This table collects 7 crystals that contain oxygen together with their band gaps. The values come from calculations with vdW-DF-C09, run in SIESTA 5.4.2. The crystal structures themselves come from an earlier relaxation with HSE06, a separate method. The mean atomic mass only depends on which atoms are in the formula, so it is not part of the calculated results.

\begin{tabular}{lrrr}
\hline
crystal & structure & mean atomic mass (u) & band gap (eV) \\
\hline
Ca2LuRuO6 & C2/m & 45.22 & 0.00 \\
SnO2 & rutile & 50.24 & 0.79 \\
Ca2PtO4 & Pbam & 48.46 & 1.03 \\
ScVO4 & I4\_1/amd & 26.65 & 2.67 \\
TiO2 & Pbcn & 26.62 & 2.68 \\
Ti3SiO8 & P3m1 & 24.97 & 3.46 \\
ZrO2 & rutile & 41.07 & 3.47 \\
\hline
\end{tabular}

There is a tendency here: a higher mean atomic mass usually goes along with a smaller band gap. Here is one case that does not fit: the mean atomic mass is 41.07 u for ZrO2 and 26.62 u for TiO2, while the band gap is 3.47 eV for ZrO2 and 2.68 eV for TiO2, so ZrO2 has the larger band gap of the two. The band gap runs from 0.00 eV for Ca2LuRuO6 up to 3.47 eV for ZrO2.